**Computed mean nearest-neighbour distance and surface energy of films with (110) faces that contain bismuth**

The table lists 6 films with (110) faces that contain bismuth with their mean nearest-neighbour distance and surface energy. We calculated these values with SevenNet-l3i5, using SevenNet.

| crystal | crystal structure | film | mean nearest-neighbour distance (Å) | surface energy (J/m²) |
|---|---|---|---|---|
| TiCoBi(110) | half-Heusler | 4.2 Å | 2.350 | 0.9 |
| DyPtBi(110) | half-Heusler | 4.7 Å | 2.803 | 0.8 |
| LiPd2Bi(110) | Heusler | 4.6 Å | 2.680 | 0.4 |
| PbBi(110) | P4/mmm | 12.2 Å | 3.382 | 0.2 |
| TlBi(110) | zinc blende | 7.4 Å | 2.999 | 0.2 |
| CsNa2Bi(110) | Heusler | 8.6 Å | 3.455 | 0.1 |

Among these crystals, the mean nearest-neighbour distance is largest for CsNa2Bi(110) (3.455 Å). It is smallest for TiCoBi(110) (2.350 Å). We observe an inverse trend between the surface energy and the mean nearest-neighbour distance. Exceptions may occur. The trend does not hold for DyPtBi(110) and LiPd2Bi(110). DyPtBi(110) has a surface energy of 0.8 J/m², which is higher than the 0.4 J/m² of LiPd2Bi(110). Its mean nearest-neighbour distance of 2.803 Å is still larger than the 2.680 Å of LiPd2Bi(110).